### Table of mean nearest-neighbour distance, density of states near the Fermi level and density for elemental crystals

Below are the mean nearest-neighbour distance, density of states near the Fermi level and density of 10 elemental crystals. All values come from calculations with PBE+D3 in CP2K 2026.2.

| crystal | structure | mean nearest-neighbour distance (Å) | DOS within 0.2 eV of the Fermi level (states/eV per atom) | density (g/cm³) |
|---|---|---|---|---|
| Zn | R-3m | 2.616 | 0.257 | 7.28 |
| In | I4/mmm | 3.330 | 0.452 | 7.14 |
| Sn | I4/mmm | 3.349 | 0.524 | 7.08 |
| Cu | fcc | 2.531 | 0.298 | 9.21 |
| Se | Pm-3m | 2.815 | 0.492 | 5.88 |
| Lu | hcp | 3.340 | 1.600 | 10.49 |
| Ga | Cmce | 2.499 | 0.212 | 5.80 |
| Al | fcc | 2.831 | 0.375 | 2.79 |
| Ga | fcc | 2.969 | 0.410 | 6.26 |
| Se | Pbam | 2.657 | 0.479 | 5.83 |

As a tendency, a larger mean nearest-neighbour distance goes with a higher density of states near the Fermi level. A few crystals may depart from it. Compare In with Se (Pm-3m): the mean nearest-neighbour distance is larger for In (3.330 Å) than for Se (Pm-3m) (2.815 Å), while the density of states near the Fermi level of In (0.452 states/eV per atom) is lower than that of Se (Pm-3m) (0.492 states/eV per atom). This is an exception to the tendency. Sn and Lu almost share a mean nearest-neighbour distance (3.349 Å, 3.340 Å), while their density of states near the Fermi level values, 0.524 states/eV per atom and 1.600 states/eV per atom, lie clearly apart.